## Calculated distance to the site's neighbours and change in volume per atom of point defects in crystals that contain tin

For 7 point defects in crystals that contain tin, the distance to the site's neighbours and change in volume per atom were calculated with PET-OMat-S, using UPET 0.3.1, and are listed below.

```
crystal	crystal structure	defect	mean distance to neighbours (Å)	change in volume (%)
Si3Ge4Sn	P3m1	Sb-doped, cell of 32 atoms	2.6516	0.357
Co3Sn2S2	R-3m	In-doped, cell of 28 atoms	2.7666	-0.013
MgSnN2	P3m1	12.5% O	2.2045	1.781
Cd2Ni3Sn2	C2/m	10% In	2.6901	-0.004
Sn3N4	Fd-3m	Bi-doped, cell of 28 atoms	2.2376	2.245
Si2Sn	Pm	Sb-doped, cell of 24 atoms	2.7079	0.249
CoCuSn4	P4/mmm	Fe-doped, cell of 24 atoms	2.6924	-2.295
```

In the table, the distance to the site's neighbours of In-doped Co3Sn2S2 (2.7666 Å) is the largest, and that of MgSnN2 with 12.5% O (2.2045 Å) the smallest. In most cases, a larger change in volume per atom goes with a smaller distance to the site's neighbours. The tendency does not hold for In-doped Co3Sn2S2 compared with Fe-doped CoCuSn4. Although the change in volume per atom of In-doped Co3Sn2S2 is larger, at -0.013 % against -2.295 %, its distance to the site's neighbours of 2.7666 Å is larger than the 2.6924 Å of Fe-doped CoCuSn4.